The density of states near the Fermi level and defect formation energy of 11 point defects in crystals that contain oxygen in this table come from PBE calculations in VASP 6.6.1.

\begin{tabular}{lrrrr}
\hline
crystal & crystal structure & defect & DOS within 0.4 eV of the Fermi level (states/eV per atom) & defect formation energy (eV) \\
\hline
RhO2 & P4\_2/mnm & O vacancy, cell of 23 atoms & 0.63 & 2.7 \\
Ir3RuO8 & Cmmm & O vacancy (site 2 of 3), cell of 23 atoms & 0.50 & 3.3 \\
AgO & P4\_2/mmc & Ag vacancy, cell of 31 atoms & 0.48 & 0.8 \\
TiIrO4 & I-4m2 & Ir-on-Ti antisite, cell of 30 atoms & 0.48 & 7.3 \\
NiAgO2 & R-3m & Ag vacancy, cell of 27 atoms & 0.47 & 0.3 \\
CdFeO2 & R-3m & Cd vacancy, cell of 27 atoms & 0.47 & -1.2 \\
Sc2CO & P-6m2 & Sc vacancy (next to 2 C and 3 O), cell of 31 atoms & 0.32 & 5.2 \\
Ir2RuWO8 & Cmmm & C interstitial, cell of 25 atoms & 0.31 & 2.8 \\
LiTiO2 & I4\_1/amd & C interstitial, cell of 33 atoms & 0.29 & 5.0 \\
InCu3O2 & R-3m & In vacancy, cell of 23 atoms & 0.18 & 0.6 \\
Hf5N5O2 & C2/m & O vacancy, cell of 35 atoms & 0.14 & 6.0 \\
\hline
\end{tabular}

Here the density of states near the Fermi level says little about the defect formation energy. The defect formation energy is highest for the Ir-on-Ti antisite in TiIrO4, at 7.3 eV, and lowest for the Cd vacancy in CdFeO2, at -1.2 eV.

Energies are given for neutral defects, taking the pure elements as the source and sink of atoms.